### Table of change in volume per atom, distance to the site's neighbours and substitution energy for point defects in crystals that contain antimony

The table below lists the change in volume per atom, distance to the site's neighbours and substitution energy of 16 point defects in crystals that contain antimony, calculated with PBE in the unnamed plane-wave code.

| crystal | crystal structure | defect | change in volume (%) | mean distance to neighbours (Å) | substitution energy (eV) |
|---|---|---|---|---|---|
| Al2SbAs | Cm | S-doped, cell of 24 atoms | -0.08 | 2.553 | 0.3 |
| HfTiSbP | P6_3mc | As-doped, cell of 32 atoms | 0.75 | 2.605 | 0.8 |
| GaIn2SbAs2 | P3m1 | Hg-doped, cell of 36 atoms | 0.63 | 2.764 | 0.7 |
| Mg6BiSbAs2 | Fmm2 | Si-doped, cell of 50 atoms | -0.20 | 2.651 | 1.7 |
| ZnSb2O4 | P4_2/mbc | Cd-doped, cell of 28 atoms | 3.81 | 2.298 | 0.8 |
| FeSb3 | Im-3 | Sn-doped, cell of 32 atoms | 0.30 | 2.514 | 0.4 |
| Ga7Sb6As | R3m | S-doped, cell of 42 atoms | -0.60 | 2.557 | -0.1 |
| LaZnSbS | P4/nmm | Zr-doped, cell of 32 atoms | -1.17 | 2.502 | 1.9 |
| NiSbO3 | R3 | F-doped, cell of 40 atoms | 1.03 | 2.310 | -0.4 |
| Cu2Sb | P4/nmm | Ni-doped, −1.5% biaxial strain in the (001) plane, cell of 24 atoms | -0.66 | 2.695 | -0.4 |
| In3SbAs2 | Pm | Cd-doped, cell of 24 atoms | -0.43 | 2.708 | 0.5 |
| AlIn4Sb3N2 | R3m | Te-doped, cell of 30 atoms | 0.82 | 2.893 | -0.6 |
| YPtSb | half-Heusler | Sc-doped, cell of 24 atoms | -1.20 | 2.760 | 0.2 |
| La5Sb3 | P6_3/mcm | Pb-doped, cell of 32 atoms | 0.56 | 3.541 | 1.2 |
| TaRuSb | half-Heusler | Mn-doped, cell of 24 atoms | -0.99 | 2.613 | 1.0 |
| GeSb2Te4 | R3m | I-doped, cell of 28 atoms | 2.93 | 3.228 | 0.3 |

Within this set, the change in volume per atom does not follow the substitution energy in any clear way. The highest substitution energy in the table belongs to Zr-doped LaZnSbS, with 1.9 eV. The lowest belongs to Te-doped AlIn4Sb3N2, with -0.6 eV.

The defect energies are for neutral defects, with atoms exchanged with the pure elements.